**Calculated net spin moment per atom outside the frozen 4f shells and lattice parameter a of crystals of space group P6/mmm that contain carbon**

The values in the table are the net spin moment per atom outside the frozen 4f shells and lattice parameter a of 6 crystals of space group P6/mmm that contain carbon, each calculated with PBE in VASP.

| crystal | net moment per atom, without frozen 4f (μB) | a (Å) |
|---|---|---|
| PrCoNi3C | 0.000 | 5.12 |
| PrMn3NiC | 1.162 | 5.22 |
| Sm3Fe2Co9C4 | 0.424 | 5.11 |
| TmCr4C | 0.007 | 5.12 |
| Tb2YCo13C2 | 0.698 | 4.98 |
| Tb3Cr4Ni9C2 | 0.000 | 5.08 |

No clear link between the lattice parameter a and the net spin moment per atom outside the frozen 4f shells emerged from these values.